### Defect formation energy, gap between filled and empty levels and outward shift of the neighbours of point defects in crystals that contain selenium: calculated values

The following table gives calculated values of the defect formation energy, gap between filled and empty levels and outward shift of the neighbours for 9 point defects in crystals that contain selenium. All calculations were carried out with PBE+D3(BJ) in GPAW 26.7.0.

| crystal | crystal structure | defect | defect formation energy (eV) | gap between filled and empty levels (eV) | mean outward shift of neighbours (Å) |
|---|---|---|---|---|---|
| Ga2SeS | P-6m2 | S-on-Se antisite, cell of 72 atoms | -0.38 | 1.00 | -0.04 |
| Ga8Te3Se3S2 | Pm | Te vacancy (site 2 of 3), cell of 31 atoms | 2.24 | 0.20 | -0.11 |
| WMoSe2S2 | P3m1 | Se vacancy (site 2 of 4), cell of 35 atoms | 2.82 | 0.07 | -0.08 |
| Mo2SeS3 | Pmn2_1 | Mo vacancy (next to 3 S and 3 Se), cell of 23 atoms | 5.83 | 0.02 | -0.06 |
| W2SeS3 | P-3m1 | W vacancy (next to 3 S and 3 Se), cell of 35 atoms | 5.28 | 0.00 | -0.03 |
| ZrHfSe4 | P-3m1 | Zr vacancy, cell of 23 atoms | 7.31 | 0.00 | -0.06 |
| GeSeS | P3m1 | S-on-Se antisite (site 1 of 2), cell of 24 atoms | -0.37 | 0.00 | -0.03 |
| WMoSeS3 | P3m1 | Se-on-Mo antisite, cell of 24 atoms | 5.86 | 0.00 | 0.09 |
| Hf2Se3S | P3m1 | Se-on-S antisite, −2% biaxial strain in the (0001) plane, cell of 24 atoms | 0.60 | 0.00 | 0.03 |

- The outward shift of the neighbours ranged from -0.11 Å for the Te vacancy in Ga8Te3Se3S2 to 0.09 Å for the Se-on-Mo antisite in WMoSeS3.
- Where the gap between filled and empty levels was larger, the outward shift of the neighbours was mostly smaller.
- One exception was the S-on-Se antisite in Ga2SeS: its gap between filled and empty levels was larger than that of the Se vacancy in WMoSe2S2 (1.00 eV against 0.07 eV), yet its outward shift of the neighbours, -0.04 Å, was larger than the -0.08 Å of the Se vacancy in WMoSe2S2.

All defects were treated as neutral. Their energies were given for atoms exchanged with the pure elements.